The table lists the band gap and Debye temperature of 6 crystals that contain rubidium, all calculated with PBE+D3 in CP2K 2026.2.

| crystal | band gap (eV) | elastic Debye temperature (K) |
|---|---|---|
| CsRbH2 (R-3m) | 2.498 | 166.7 |
| CsRbBr2 (R-3m) | 4.100 | 118.6 |
| Cs3RbBr2Cl2 (I4/mmm) | 4.333 | 120.8 |
| CsRb3Br2Cl2 (I4/mmm) | 4.368 | 136.1 |
| CsRbCl2 (R-3m) | 4.713 | 141.7 |
| RbCl (rock salt) | 4.744 | 162.8 |

In this table, the band gap and the Debye temperature show no clear relation to each other.